Table of density of states near the Fermi level, mean nearest-neighbour distance and surface energy: films with (100) faces that contain antimony

Calculated values of density of states near the Fermi level, mean nearest-neighbour distance and surface energy are given below for 20 films with (100) faces that contain antimony. All calculations used PBEsol and were run in VASP 6.6.1.

| crystal | crystal structure | film | DOS within 0.2 eV of the Fermi level (states/eV per atom) | mean nearest-neighbour distance (Å) | surface energy (J/m²) |
|---|---|---|---|---|---|
| Ag3Sb(100) | Pmmn | 12.0 Å | 0.28 | 2.9071 | 0.65 |
| Co2Sb(100) | P4/nmm | 3.7 Å | 1.12 | 2.3902 | 1.38 |
| LaSbTe(100) | P4/nmm | 6.5 Å | 0.77 | 3.1129 | 1.00 |
| AlGa2Sb2As(100) | I-4m2 | 8.0 Å | 0.50 | 2.6973 | 0.54 |
| LaCuSb2(100) | P4/nmm | 8.7 Å | 0.38 | 2.7645 | 0.92 |
| La2Sb(100) | I4/mmm | 9.1 Å | 1.33 | 3.2192 | 0.91 |
| LiSnSb(100) | Cmc2_1 | 4.3 Å | 0.46 | 2.7652 | 0.47 |
| CoSbS(100) | Pmn2_1 | 9.1 Å | 0.70 | 2.2325 | 1.28 |
| MgSb2(100) | P2_1/m | 9.1 Å | 0.44 | 2.8884 | 0.54 |
| GaPt2Sb(100) | Pmn2_1 | 3.8 Å | 0.62 | 2.5418 | 0.97 |
| SrCu2Sb2(100) | P4/nmm | 4.5 Å | 0.41 | 2.6560 | 0.66 |
| LaPd2Sb2(100) | P4/nmm | 4.6 Å | 0.56 | 2.7037 | 0.81 |
| Sb2PClO(100) | P4/nmm | 5.8 Å | 0.19 | 2.4116 | 0.44 |
| InPd2Sb(100) | Pmn2_1 | 3.9 Å | 0.68 | 2.6334 | 1.01 |
| InNi2Sb(100) | Pmn2_1 | 7.6 Å | 0.55 | 2.5254 | 1.24 |
| CeAgSb2(100) | P4/nmm | 4.4 Å | 1.89 | 2.8644 | 1.01 |
| Cr2SbAs(100) | Pmn2_1 | 5.5 Å | 0.60 | 2.4980 | 1.42 |
| GaIn2Sb2N(100) | I-4m2 | 8.2 Å | 0.18 | 2.3908 | 0.38 |
| AlIn2Sb2N(100) | I-4m2 | 4.1 Å | 0.16 | 2.3635 | 0.41 |
| GaPd2Sb(100) | Pmn2_1 | 5.6 Å | 0.54 | 2.5252 | 1.17 |

At the top of the range for density of states near the Fermi level is CeAgSb2(100), with 1.89 states/eV per atom. At the bottom is AlIn2Sb2N(100), with 0.16 states/eV per atom. Crystals whose density of states near the Fermi level is higher mostly show a higher surface energy as well. This does not hold for every pair. La2Sb(100) has the higher density of states near the Fermi level (1.33 states/eV per atom against 0.55 states/eV per atom for InNi2Sb(100)), yet its surface energy is lower: 0.91 J/m² against 1.24 J/m². Although the density of states near the Fermi level of LaPd2Sb2(100) (0.56 states/eV per atom) is close to that of InNi2Sb(100) (0.55 states/eV per atom), their surface energies differ markedly: 0.81 J/m² against 1.24 J/m².